A look at distance to the site's neighbours, density of states near the Fermi level and change in volume per atom in point defects in crystals that contain hafnium

What follows are the calculated distance to the site's neighbours, density of states near the Fermi level and change in volume per atom of 7 point defects in crystals that contain hafnium. The method was PBEsol, and the program was GPAW.

```json
[
  {"crystal": "HfC", "crystal structure": "I4/mmm", "defect": "6.25% Sc, +0.5% biaxial strain in the (001) plane", "mean distance to neighbours (Å)": 2.33, "DOS within 0.4 eV of the Fermi level (states/eV per atom)": 0.2, "change in volume (%)": -0.02},
  {"crystal": "HfTiNbC3", "crystal structure": "P3m1", "defect": "16.7% N", "mean distance to neighbours (Å)": 2.26, "DOS within 0.4 eV of the Fermi level (states/eV per atom)": 0.3, "change in volume (%)": -0.84},
  {"crystal": "Zr3HfCN3", "crystal structure": "I4mm", "defect": "16.7% O", "mean distance to neighbours (Å)": 2.35, "DOS within 0.4 eV of the Fermi level (states/eV per atom)": 0.3, "change in volume (%)": 0.15},
  {"crystal": "HfTi3C2N2", "crystal structure": "P4/mmm", "defect": "Sn-doped, cell of 32 atoms", "mean distance to neighbours (Å)": 2.24, "DOS within 0.4 eV of the Fermi level (states/eV per atom)": 0.3, "change in volume (%)": 1.93},
  {"crystal": "HfTiSi2", "crystal structure": "P2_1/m", "defect": "25% Sc, −0.8% biaxial strain in the (001) plane", "mean distance to neighbours (Å)": 2.69, "DOS within 0.4 eV of the Fermi level (states/eV per atom)": 0.4, "change in volume (%)": 0.47},
  {"crystal": "Hf2S", "crystal structure": "P6_3/mmc", "defect": "Mo-doped, cell of 24 atoms", "mean distance to neighbours (Å)": 2.47, "DOS within 0.4 eV of the Fermi level (states/eV per atom)": 0.6, "change in volume (%)": -1.71},
  {"crystal": "Hf3Si2", "crystal structure": "P4/mbm", "defect": "16.7% Zr", "mean distance to neighbours (Å)": 2.76, "DOS within 0.4 eV of the Fermi level (states/eV per atom)": 0.7, "change in volume (%)": 0.46}
]
```

In most cases, the crystals with the larger distance to the site's neighbours also show the higher density of states near the Fermi level. HfC with 6.25% Sc and Sn-doped HfTi3C2N2 go against this tendency. HfC with 6.25% Sc has the larger distance to the site's neighbours, 2.33 Å against 2.24 Å. Yet its density of states near the Fermi level is lower, 0.2 states/eV per atom against 0.3 states/eV per atom. Crystals that contain carbon number 4 here. They have a mean distance to the site's neighbours of 2.29 Å, while the others have one of 2.64 Å.